**Survey of maximum shift of a host atom, defect formation energy, outward shift of the neighbours and maximum gap near the Fermi level across point defects in crystals that contain germanium**

This table gives the maximum shift of a host atom, defect formation energy, outward shift of the neighbours and maximum gap near the Fermi level of 11 point defects in crystals that contain germanium. The values are results of calculations with PBEsol in VASP 6.6.1.

| crystal | crystal structure | defect | max. shift of a host atom (Å) | defect formation energy (eV) | mean outward shift of neighbours (Å) | max. gap near the Fermi level (eV) |
|---|---|---|---|---|---|---|
| GeO2 | P3_221 | Ge vacancy, cell of 26 atoms | 0.6 | 12.02 | -0.209 | 1.648 |
| SiGeSn2O8 | Immm | Si-on-Sn antisite, cell of 24 atoms | 0.2 | -2.14 | -0.158 | 1.183 |
| Ti2Pt2SiGe | R3m | Pt vacancy (next to 3 Ge, 1 Si and 4 Ti), cell of 23 atoms | 0.2 | 3.22 | -0.135 | 0.735 |
| AlGa3GeO8 | Cm | O vacancy (site 4 of 8), cell of 25 atoms | 0.3 | 4.29 | -0.117 | 2.489 |
| SiGe5N8 | Pm | Si-on-Ge antisite (site 2 of 5), cell of 28 atoms | 0.1 | -2.32 | -0.080 | 2.569 |
| Si13Ge | Cm | Ge-on-Si antisite (site 4 of 13), cell of 42 atoms | 0.0 | 0.00 | 0.035 | 0.483 |
| Mg2TiGeO6 | R3 | Ti-on-Ge antisite, cell of 40 atoms | 0.1 | -4.26 | 0.039 | 3.369 |
| Si5GeN8 | Pm | Ge-on-Si antisite (site 4 of 5), cell of 28 atoms | 0.1 | 2.48 | 0.076 | 3.902 |
| MgGeN2 | P3m1 | Mg-on-Ge antisite, cell of 36 atoms | 0.2 | 0.54 | 0.081 | 0.656 |
| HfTi2GeO8 | Cmm2 | O vacancy (site 2 of 4), cell of 23 atoms | 0.2 | 5.60 | 0.084 | 1.419 |
| TiGe2SnO8 | Cmmm | Sn-on-Ge antisite, cell of 24 atoms | 0.1 | 0.30 | 0.114 | 1.846 |

At the top of the range lies the Ge-on-Si antisite in Si5GeN8, with a maximum gap near the Fermi level of 3.902 eV. At the bottom lies the Ge-on-Si antisite in Si13Ge, with 0.483 eV. Here the maximum gap near the Fermi level does not follow the defect formation energy in any clear way. All defects considered here are neutral. Energies are given for atoms exchanged with the pure elements.